Point defects in crystals that contain antimony: calculated defect formation energy and density of states near the Fermi level

Using Quantum ESPRESSO at the PBEsol level, the defect formation energy and density of states near the Fermi level were computed for 7 point defects in crystals that contain antimony, and the table below reports them.

```
crystal    crystal structure                                             defect  defect formation energy (eV)  DOS within 0.4 eV of the Fermi level (states/eV per atom)
InAg5SnSb               Pmm2                Sn-on-In antisite, cell of 32 atoms                          0.23                                                       0.32
YSb                rock salt                  Sb interstitial, cell of 33 atoms                          6.26                                                       0.32
Y2CuAuSb4              P-4m2  Au-on-Sb antisite (site 3 of 3), cell of 32 atoms                          0.70                                                       0.33
Ga5Sb3As2                R3m  As-on-Sb antisite (site 1 of 3), cell of 30 atoms                         −0.40                                                       0.04
Sb                      R-3m                   C interstitial, cell of 33 atoms                          3.68                                                       0.34
In2SbP                  P3m1                 P-on-Sb antisite, cell of 36 atoms                         −0.38                                                       0.06
In3Bi2Sb                Pmm2                  In interstitial, cell of 25 atoms                          1.03                                                       0.38
```

The two properties tend to move together: where the defect formation energy is higher, the density of states near the Fermi level is usually higher too. One exception is the Sb interstitial in YSb compared with the In interstitial in In3Bi2Sb. Although the defect formation energy of the Sb interstitial in YSb is higher, at 6.26 eV against 1.03 eV, its density of states near the Fermi level of 0.32 states/eV per atom is lower than the 0.38 states/eV per atom of the In interstitial in In3Bi2Sb. Among all entries, the Sb interstitial in YSb shows the highest defect formation energy and the As-on-Sb antisite in Ga5Sb3As2 the lowest defect formation energy, with values of 6.26 eV and −0.40 eV respectively. The defect energies are for neutral defects, where atoms are exchanged with the pure elements.